Here we have calculated the minimum direct gap and electron affinity for 13 films that contain magnesium, using PBE0@PBE as the method and GPAW 26.7.0 as the program, and collected the results in a table. The geometry of each crystal was taken from a previous relaxation, which used PBE as its method.

| crystal | crystal structure | film | minimum direct gap (eV) | electron affinity (eV) |
|---|---|---|---|---|
| MgHf2O5(001) | Cmcm | 15.7 Å | 6.19 | 1.171 |
| MgBe3O4(010) | Cm | 5.7 Å | 6.49 | 1.335 |
| CsMgCl3(11-20) | – | 7 Å, Cl at the surface | 6.74 | 1.448 |
| Mg2SO(110) | P4/mmm | 19.4 Å | 5.10 | 1.875 |
| Mg2ZnO3(010) | Immm | 6.4 Å | 4.74 | 2.087 |
| MgO(110) | rock salt | 7.5 Å | 4.18 | 2.176 |
| SrMg2N2(11-20) | P-3m1 | 7.3 Å | 2.30 | 2.211 |
| Mg3TeSeS(11-20) | P3m1 | 4.3 Å | 4.61 | 2.599 |
| MgZnO2(11-20) | P3m1 | 6.6 Å | 4.68 | 3.007 |
| MgZnCd2Te4(010) | Cm | 6.9 Å | 3.09 | 3.142 |
| MgZnSe2(10-10) | P6_3mc | 10.8 Å | 3.42 | 3.441 |
| Mg2PBr(11-20) | R3m | 16.9 Å | 2.26 | 3.661 |
| MgCd2O3(10-10) | P-3m1 | 5.6 Å | 2.58 | 4.575 |

Reading down the column, we find that the minimum direct gap is largest for CsMgCl3(11-20), at 6.74 eV, and smallest for Mg2PBr(11-20), at 2.26 eV. The electron affinity and the minimum direct gap generally move in opposite directions here: where the electron affinity is larger, the minimum direct gap is usually smaller. We should not expect the rule to hold for every pair. For MgZnSe2(10-10) and SrMg2N2(11-20), the electron affinity values are 3.441 eV and 2.211 eV, so MgZnSe2(10-10) has the larger one, but the minimum direct gap values are 3.42 eV and 2.30 eV, and the minimum direct gap of MgZnSe2(10-10) is larger.